# Density and volume per atom of crystals of space group R-3m

Collected here are 14 crystals of space group R-3m together with their density and volume per atom, as calculated in UPET 0.3.1 with PET-MAD-S 1.6. Unlike the other columns, the mean atomic mass is not calculated but taken from the chemical formula.

```
crystal    mean atomic mass (u)  density (g/cm³)  volume per atom (Å³)
MgZrN2                       36              5.2                 11.47
HgSnSe2                     119              7.8                 25.36
CaGeN2                       35              3.3                 17.80
Ni3Sn2S2                     68              6.9                 16.40
Ti4TaC5                      43              6.9                 10.41
Pb4Te3Se                    161              7.9                 33.73
NaCoO2                       28              5.1                  9.28
MgZnTe2                      86              5.7                 25.18
Sr2SO                        56              4.2                 21.93
Sc4Al3N7                     26              4.3                  9.97
Zr3Hf2CN4                    70              9.6                 12.13
Zr3N2                        60              6.7                 15.01
YOF                          41              5.2                 13.17
Nb3VN4                       48              7.8                 10.25
```

Among these crystals, NaCoO2 has the smallest volume per atom, 9.28 Å³, and Pb4Te3Se the largest, 33.73 Å³. Crystals with a higher mean atomic mass tend to have a larger volume per atom as well. Zr3Hf2CN4 and CaGeN2 provide a counterexample. The mean atomic mass of Zr3Hf2CN4 is higher (70 u against 35 u), but the volume per atom of Zr3Hf2CN4 is smaller (12.13 Å³ against 17.80 Å³). The same departure appears when Ni3Sn2S2 is set against Sr2SO, since Ni3Sn2S2 has the higher mean atomic mass of the two (68 u versus 56 u) while its volume per atom is smaller, at 16.40 Å³ as opposed to 21.93 Å³. Averaged over the 6 crystals that contain nitrogen, the volume per atom comes to 12.77 Å³. For the remaining crystals the mean is 19.43 Å³.